Please find below the Young's modulus and longitudinal speed of sound of 15 crystals of space group Cmm2, which I calculated with PBEsol in GPAW 26.7.0.

\begin{tabular}{lrr}
\hline
crystal & Young's modulus (GPa) & longitudinal speed of sound (km/s) \\
\hline
Si2GeSnO8 & 363.8 & 8.9 \\
Ti2GeSnO8 & 276.8 & 8.2 \\
Zr2GeSnO8 & 257.8 & 7.6 \\
HfGe2SnO8 & 284.3 & 7.1 \\
Hf2GeSnO8 & 269.9 & 6.7 \\
Si5Sn3 & 98.5 & 5.4 \\
Al3GaSb2As2 & 85.9 & 4.9 \\
MgZn3Se2S2 & 68.8 & 4.9 \\
Zn3CdSe2S2 & 69.9 & 4.5 \\
Ba2TeS5 & 68.8 & 4.1 \\
Zn3SnSe2S2 & 50.6 & 3.9 \\
ZnIn2Se2S2 & 55.2 & 3.8 \\
Zn3PbSe2S2 & 35.8 & 3.4 \\
TaCu3As2I2 & 48.4 & 2.9 \\
Li3NbTe2S2 & 13.0 & 2.4 \\
\hline
\end{tabular}

The Young's modulus and the longitudinal speed of sound tend to rise together: crystals with a higher Young's modulus mostly show a higher longitudinal speed of sound. For Zn3CdSe2S2 and MgZn3Se2S2 the tendency is reversed. The Young's modulus is 69.9 GPa for Zn3CdSe2S2 and 68.8 GPa for MgZn3Se2S2, while the longitudinal speed of sound is 4.5 km/s and 4.9 km/s, so that the longitudinal speed of sound of Zn3CdSe2S2 is lower despite its higher Young's modulus. The Young's modulus ranges from 13.0 GPa for Li3NbTe2S2 to 363.8 GPa for Si2GeSnO8.